# Formation energy and bulk modulus of crystals that contain lead

For 6 crystals that contain lead, the table gives formation energy and bulk modulus as calculated with RPBE in SIESTA. Only the formula is needed for the mean atomic mass, so this column is not a calculated result.

```
crystal,structure,formation energy (eV/atom),bulk modulus (GPa),mean atomic mass (u)
YPbPS,P4/mmm,-1.06,65,89.8
Li2PbSbN,P4/mmm,0.02,48,71.4
Ge2SnPb,P-4m2,0.13,36,117.8
RbPb2PBr2,P-6m2,-0.88,25,115.1
Ba2SnPbO6,Fm-3m,-1.76,94,69.7
MgPb3,P-6m2,-0.01,32,161.5
```

Ba2SnPbO6 shows the highest bulk modulus here (94 GPa), RbPb2PBr2 the lowest (25 GPa). On the whole, the crystals with a higher bulk modulus are those with a lower mean atomic mass, with some exceptions. Against the trend, the mean atomic mass of YPbPS (89.8 u) is higher than that of Li2PbSbN (71.4 u), even though the bulk modulus of YPbPS is higher, 65 GPa against 48 GPa.

Caution: some of these crystals exist only on paper, and calculations like these cannot tell whether all of them can be made.